**Point defects in crystals that contain carbon: computed maximum atomic spin moment, outward shift of the neighbours, defect formation energy and maximum shift of a host atom**

I calculated the maximum atomic spin moment, outward shift of the neighbours, defect formation energy and maximum shift of a host atom of 6 point defects in crystals that contain carbon with PBE in the unnamed plane-wave code. The results are in the table.

```
crystal   crystal structure                                            defect  max. spin moment of an atom (μB)  mean outward shift of neighbours (Å)  defect formation energy (eV)  max. shift of a host atom (Å)
Ca3VAs2C              P-6m2                       V vacancy, cell of 27 atoms                             0.941                                   0.4                         0.653                           0.36
SiC                wurtzite                      Si vacancy, cell of 47 atoms                             0.243                                   0.2                         7.257                           0.18
Fe8CN                 Fm-3m                 C-on-N antisite, cell of 40 atoms                             3.043                                   0.0                         0.565                           0.02
MgNi3C                Pm-3m                      Mg vacancy, cell of 34 atoms                             0.090                                  -0.1                         2.313                           0.07
VSi3C4                 P3m1         C vacancy (site 2 of 4), cell of 31 atoms                             1.064                                  -0.1                         2.164                           0.32
V2Si3C5                P3m1  C-on-Si antisite (site 2 of 3), cell of 40 atoms                             0.204                                  -0.2                         3.676                           0.37
```

There is a tendency for the maximum atomic spin moment to be smaller in crystals whose defect formation energy is higher. Not every pair follows the tendency. The Si vacancy in SiC has a higher defect formation energy than the Mg vacancy in MgNi3C (7.257 eV against 2.313 eV), yet its maximum atomic spin moment of 0.243 μB is larger than the 0.090 μB of the Mg vacancy in MgNi3C. For the 3 crystals that contain silicon, the defect formation energy averages 4.366 eV. The remaining crystals average 1.177 eV.